**Calculated minimum optical phonon frequency, maximum zone-centre phonon frequency without LO shift, lattice parameter a and lattice parameter b of crystals of space group P2/m that contain fluorine**

The table below lists the minimum optical phonon frequency, maximum zone-centre phonon frequency without LO shift, lattice parameter a and lattice parameter b of 8 crystals of space group P2/m that contain fluorine, all calculated with PET-MAD-S 1.6 in UPET 0.3.1.

| crystal | min. optical phonon at Γ (cm⁻¹) | max. phonon at Γ, no LO shift (cm⁻¹) | a (Å) | b (Å) |
|---|---|---|---|---|
| LuScF6 | -81.7 | 521.22 | 4.150 | 3.7899 |
| LuYF6 | -48.2 | 465.68 | 4.299 | 3.9054 |
| LaScF6 | -185.3 | 508.66 | 4.395 | 3.9743 |
| LaLuF6 | -69.9 | 459.00 | 4.463 | 4.0313 |
| BaTiF6 | -440.1 | 544.48 | 4.559 | 3.5989 |
| BaSiF6 | -507.8 | 935.52 | 4.624 | 3.4691 |
| AlSbP2F2 | -104.8 | 491.98 | 4.970 | 4.1138 |
| NaLi2F3 | -49.3 | 538.67 | 5.218 | 2.9928 |

A larger lattice parameter b generally goes along with a lower maximum zone-centre phonon frequency without LO shift in this set. Not every pair follows this pattern. Although LaScF6 has a larger lattice parameter b than LuYF6, 3.9743 Å versus 3.9054 Å, its maximum zone-centre phonon frequency without LO shift of 508.66 cm⁻¹ is higher than that of LuYF6, which is 465.68 cm⁻¹. The largest lattice parameter b in the table belongs to AlSbP2F2 (4.1138 Å), and the smallest to NaLi2F3 (2.9928 Å). In the table of phonon frequencies, negative values stand for imaginary frequencies. An imaginary frequency means that the structure is not stable in this form.